We computed the lattice parameter c, mean nearest-neighbour distance and density of 9 crystals of space group P2 at the AM05 level in SIESTA, and the table gathers the values. The mean atomic mass listed alongside is simply derived from each formula.

```
crystal      mean atomic mass (u)  c (Å)  mean nearest-neighbour distance (Å)  density (g/cm³)
ZrTi3O8                        30   4.96                                1.887             4.69
W5Mo3                         151   5.22                                2.720            16.08
Hf2Ti2CN                       80   5.49                                2.130             9.33
Hf2TiMoSi8                     60   6.01                                2.542             6.92
ZrHfTiMoSi8                    53   6.03                                2.544             6.04
ZrHfTi2O8                      41   5.77                                1.949             5.36
PdPtTe2Se2                    119   6.80                                2.599             8.73
Zr2TiMoSi8                     46   6.04                                2.547             5.17
YScTa2O8                       52   5.17                                1.961             7.18
```

The mean nearest-neighbour distance and the mean atomic mass largely go together in this set: a larger mean nearest-neighbour distance usually comes with a higher mean atomic mass. One departure concerns Zr2TiMoSi8 and Hf2Ti2CN. With 2.547 Å, Zr2TiMoSi8 has a larger mean nearest-neighbour distance than Hf2Ti2CN with 2.130 Å, but its mean atomic mass is lower: 46 u compared with 80 u. The mean nearest-neighbour distance ranges from 1.887 Å for ZrTi3O8 to 2.720 Å for W5Mo3.